Zirconium-doped crystals: change in volume per atom, density of states near the Fermi level and substitution energy

For 12 zirconium-doped crystals, the change in volume per atom, density of states near the Fermi level and substitution energy listed here come from calculations with r2SCAN, carried out in VASP 6.6.1.

| crystal | crystal structure | defect | change in volume (%) | DOS within 0.4 eV of the Fermi level (states/eV per atom) | substitution energy (eV) |
|---|---|---|---|---|---|
| Sr5Mg | R32 | Zr-doped, cell of 24 atoms | −4.034 | 1.27 | 2.25 |
| HfZn2 | cubic Laves | Zr-doped, cell of 24 atoms | 0.364 | 0.88 | −0.22 |
| SrPd5 | P6/mmm | Zr-doped, cell of 36 atoms | −1.111 | 0.79 | 0.37 |
| ScNi2 | cubic Laves | Zr-doped, cell of 24 atoms | 0.258 | 0.75 | 0.22 |
| HfIr3 | Cu3Au type | Zr-doped, cell of 32 atoms | 0.169 | 0.71 | 0.26 |
| YIr2 | cubic Laves | Zr-doped, cell of 24 atoms | −0.767 | 0.71 | 0.50 |
| Ti4Nb3Al9 | P4/mmm | Zr-doped, cell of 32 atoms | 1.210 | 0.57 | −0.11 |
| YRu2Si2 | I4/mmm | Zr-doped, cell of 25 atoms | −1.431 | 0.45 | 0.75 |
| TiAl3 | I4/mmm | Zr-doped, cell of 36 atoms | 1.318 | 0.40 | −0.08 |
| TaC | NiAs type | Zr-doped, cell of 36 atoms | 0.897 | 0.34 | −0.26 |
| NbSiC2 | P3m1 | Zr-doped, cell of 32 atoms | 1.042 | 0.30 | −0.36 |
| Hf2TiC3 | P-3m1 | Zr-doped, cell of 24 atoms | 2.138 | 0.13 | −0.03 |

At one end of the range stands Zr-doped Sr5Mg, whose substitution energy of 2.25 eV is the highest here. At the other end is Zr-doped NbSiC2, with −0.36 eV. In most cases, the crystals with the larger change in volume per atom turn out to be the ones with the lower substitution energy. The trend does not always hold. Zr-doped Hf2TiC3 has a larger change in volume per atom than Zr-doped TaC (2.138 % against 0.897 %), yet its substitution energy is higher: −0.03 eV compared with −0.26 eV. A second exception involves Zr-doped TiAl3 and Zr-doped HfZn2: Zr-doped TiAl3 has the larger change in volume per atom, 1.318 % against 0.364 %, yet its substitution energy is higher, at −0.08 eV compared with −0.22 eV for Zr-doped HfZn2. The defect energies assume neutral defects and atoms that are exchanged with the pure elements.